We calculated the maximum shift of a host atom, defect formation energy and outward shift of the neighbours of 13 point defects in crystals that contain silicon with PET-OMat-S, running UPET 0.3.1, and the values are set out in the table below.

| crystal | crystal structure | defect | max. shift of a host atom (Å) | defect formation energy (eV) | mean outward shift of neighbours (Å) |
|---|---|---|---|---|---|
| Si2GeC | R3m | Ge-on-C antisite, +0.5% biaxial strain in the (0001) plane, cell of 28 atoms | 0.39 | -0.70 | 0.3 |
| Si2GeSn3N8 | Pm | Ge-on-Si antisite (site 2 of 2), cell of 28 atoms | 0.11 | 2.06 | 0.1 |
| Si4GeSnC4 | P3m1 | Ge-on-Si antisite (site 2 of 4), cell of 30 atoms | 0.09 | 0.96 | 0.1 |
| Mg4SiGe | R-3m | Ge-on-Mg antisite (next to 3 Ge and 1 Si), +1.6% biaxial strain in the (0001) plane, cell of 24 atoms | 0.04 | 1.19 | 0.0 |
| TaWSi4 | Cmmm | Ta-on-W antisite, cell of 36 atoms | 0.03 | -0.30 | 0.0 |
| SiP2 | Pa-3 | Si-on-P antisite, cell of 24 atoms | 0.03 | 1.33 | 0.0 |
| RuSi | P2_13 | Si-on-Ru antisite, cell of 32 atoms | 0.22 | 0.39 | 0.0 |
| Si5Ge9 | R3m | Si-on-Ge antisite (site 7 of 9), cell of 42 atoms | 0.04 | -0.07 | 0.0 |
| TiIrSi | Pnma | Ir vacancy, cell of 23 atoms | 0.16 | 2.90 | -0.1 |
| Si2Ge | P3m1 | Si vacancy (site 8 of 8), cell of 47 atoms | 0.42 | 2.57 | -0.2 |
| Si2PbC3 | P6_3mc | C-on-Si antisite (site 2 of 2), cell of 36 atoms | 0.31 | 4.51 | -0.2 |
| SiGe15 | P3m1 | Ge vacancy (site 12 of 15), cell of 47 atoms | 0.32 | 2.39 | -0.3 |
| Si7Ge3 | Cm | Ge vacancy (site 2 of 3), cell of 29 atoms | 0.41 | 3.04 | -0.4 |

Crystals with a larger outward shift of the neighbours tended to have a lower defect formation energy. This did not hold for the Ge-on-Si antisite in Si2GeSn3N8 and the Ta-on-W antisite in TaWSi4. The outward shift of the neighbours of the Ge-on-Si antisite in Si2GeSn3N8 was larger (0.1 Å against 0.0 Å), while its defect formation energy was higher (2.06 eV against -0.30 eV). The defect formation energy ranged from -0.70 eV for the Ge-on-C antisite in Si2GeC to 4.51 eV for the C-on-Si antisite in Si2PbC3.

All defects were treated as neutral. Their energies were given for atoms exchanged with the pure elements.